### Crystals with the cubic perovskite structure, mean nearest-neighbour distance, band gap, density and maximum atomic spin moment

Listed below are the mean nearest-neighbour distance, band gap, density and maximum atomic spin moment of 6 crystals with the cubic perovskite structure, as calculated with LDA in GPAW.

| crystal | mean nearest-neighbour distance (Å) | band gap (eV) | density (g/cm³) | max. spin moment of an atom (μB) |
|---|---|---|---|---|
| RbNiF3 | 2.14 | 1.0 | 5.4 | 1.44 |
| CsMnF3 | 2.29 | 1.1 | 5.4 | 4.43 |
| CsTiF3 | 2.27 | 0.0 | 5.4 | 1.44 |
| RbMnF3 | 2.24 | 2.2 | 4.6 | 4.30 |
| CaFeH3 | 1.85 | 0.0 | 4.1 | 0.89 |
| TiClF3 | 2.11 | 0.0 | 3.9 | 0.00 |

Crystals with a larger maximum atomic spin moment mostly have a larger mean nearest-neighbour distance as well. RbMnF3 and CsTiF3 go against this tendency. With a maximum atomic spin moment of 4.30 μB, RbMnF3 is above CsTiF3 (1.44 μB), while the mean nearest-neighbour distance of RbMnF3, 2.24 Å, is smaller than that of CsTiF3, 2.27 Å.